# Crystals of space group F-43m: minimum direct gaps from calculation

VASP calculations at the LDA level supplied the minimum direct gaps of the 10 crystals of space group F-43m collected here. The structures themselves come from an earlier relaxation with PBE. One column stands apart: the mean atomic mass follows from the composition, not from the calculations.

| crystal | mean atomic mass (u) | minimum direct gap (eV) |
|---|---|---|
| LiGaIr4O8 | 69.5 | 0.228 |
| LiScIr4O8 | 67.8 | 1.194 |
| LiAlIr4O8 | 66.5 | 0.782 |
| BaCaYBiO6 | 57.1 | 2.075 |
| CsKSnCl6 | 55.9 | 2.343 |
| Ga8AsP7 | 53.1 | 1.164 |
| TlClO4 | 50.6 | 4.328 |
| BaCaYSbO6 | 48.4 | 3.337 |
| BaCaYNbO6 | 45.5 | 2.851 |
| HfSiO4 | 45.1 | 4.659 |

Where the mean atomic mass is higher, the minimum direct gap is usually smaller. One pair that goes against it is BaCaYBiO6 and Ga8AsP7. Although BaCaYBiO6 has the higher mean atomic mass, 57.1 u compared with 53.1 u, its minimum direct gap of 2.075 eV is larger than the 1.164 eV of Ga8AsP7. The largest minimum direct gap in the table belongs to HfSiO4, at 4.659 eV, and the smallest minimum direct gap to LiGaIr4O8, at 0.228 eV. Whether every crystal here can actually be made is a question these calculations cannot answer, and some are known only on paper.